**Table of formation energy and band gap: crystals of space group C2/c**

For 12 crystals of space group C2/c, the formation energy and band gap were calculated with HSE06 using VASP, and the table gives the results. No calculation enters the mean atomic mass, which the formula alone fixes.

```
crystal    formation energy (eV/atom)  band gap (eV)  mean atomic mass (u)
CaPb2O5                       -1.3196           1.65                  66.8
BaTiS4                        -1.4561           2.33                  52.2
LaNbS4                        -1.5132           1.18                  60.0
SrCa2Te3                      -1.8660           2.38                  91.8
CaSn2O5                       -2.0014           3.31                  44.7
CaO2                          -2.0303           5.47                  24.0
CaGe2O5                       -2.1973           4.63                  33.2
LiInSi2O6                     -2.5654           5.68                  27.4
Ta2O5                         -2.9555           4.66                  63.1
CaSi2O5                       -3.0143           6.93                  22.0
LaNbO4                        -3.3423           5.50                  49.3
LaYSi2O7                      -3.3878           6.39                  36.0
```

CaPb2O5 has the highest formation energy, -1.3196 eV/atom, while LaYSi2O7 has the lowest, -3.3878 eV/atom. Where the band gap is larger, the formation energy is usually lower. The tendency fails for CaPb2O5 and LaNbS4. Although CaPb2O5 has the larger band gap, 1.65 eV against 1.18 eV, its formation energy of -1.3196 eV/atom is higher than the -1.5132 eV/atom of LaNbS4. Split by whether they contain oxygen, the crystals differ in mean formation energy: -2.5349 eV/atom for those 9, -1.6118 eV/atom for the others. In the series CaSi2O5 -3.0143 eV/atom, CaGe2O5 -2.1973 eV/atom, CaSn2O5 -2.0014 eV/atom, CaPb2O5 -1.3196 eV/atom, one element moves down a group, and the formation energy rises at each step.